Below you will find 14 crystals that contain platinum, together with their density of states near the Fermi level and Fermi velocity. These numbers were calculated using SIESTA 5.4.2 and revPBE. A separate method, PBEsol, was used to relax the crystal structures before these calculations were run. The mean atomic mass is included for comparison. It follows from the formula rather than from the calculations.

<table>
<tr><th>crystal</th><th>structure</th><th>mean atomic mass (u)</th><th>DOS within 0.2 eV of the Fermi level (states/eV per atom)</th><th>mean Fermi velocity (×10⁵ m/s)</th></tr>
<tr><td>CoPtO2</td><td>R-3m</td><td>71.5</td><td>0.2</td><td>6.266</td></tr>
<tr><td>NiPtSi2</td><td>P4mm</td><td>77.5</td><td>0.3</td><td>5.566</td></tr>
<tr><td>Mn2PdPt</td><td>Pmmm</td><td>102.8</td><td>0.4</td><td>6.286</td></tr>
<tr><td>GaInPt</td><td>half-Heusler</td><td>126.5</td><td>0.4</td><td>11.078</td></tr>
<tr><td>YZnPt</td><td>I4mm</td><td>116.5</td><td>0.4</td><td>5.263</td></tr>
<tr><td>MnPt</td><td>CsCl type</td><td>125.0</td><td>0.5</td><td>6.358</td></tr>
<tr><td>Fe2PdPt</td><td>Pmmm</td><td>103.3</td><td>0.6</td><td>4.560</td></tr>
<tr><td>Fe3Pt</td><td>Cu3Au type</td><td>90.7</td><td>1.0</td><td>3.267</td></tr>
<tr><td>CoNiPt2</td><td>Pmmm</td><td>126.9</td><td>1.1</td><td>3.256</td></tr>
<tr><td>CoCuPt2</td><td>P2/m</td><td>128.2</td><td>1.2</td><td>2.928</td></tr>
<tr><td>AlCo2Pt</td><td>Pmmm</td><td>85.0</td><td>1.2</td><td>2.293</td></tr>
<tr><td>NiPt</td><td>P4/mmm</td><td>126.9</td><td>1.4</td><td>3.267</td></tr>
<tr><td>NiPt</td><td>R-3m</td><td>126.9</td><td>1.4</td><td>3.399</td></tr>
<tr><td>NiPt</td><td>CsCl type</td><td>126.9</td><td>1.6</td><td>3.326</td></tr>
</table>

The highest Fermi velocity in this table is that of GaInPt, 11.078 ×10⁵ m/s, while the lowest is that of AlCo2Pt, 2.293 ×10⁵ m/s. The Fermi velocity and the density of states near the Fermi level tend to move in opposite directions in this table, although not without exception. Not every pair follows this. The density of states near the Fermi level of NiPt (R-3m) (1.4 states/eV per atom) is higher than that of CoNiPt2 (1.1 states/eV per atom), even though NiPt (R-3m) has a higher Fermi velocity, 3.399 ×10⁵ m/s against 3.256 ×10⁵ m/s. We see this again for NiPt (CsCl type) and CoCuPt2. Here NiPt (CsCl type) has the higher Fermi velocity, 3.326 ×10⁵ m/s compared with 2.928 ×10⁵ m/s for CoCuPt2. Even so, its density of states near the Fermi level is higher, at 1.6 states/eV per atom as opposed to 1.2 states/eV per atom.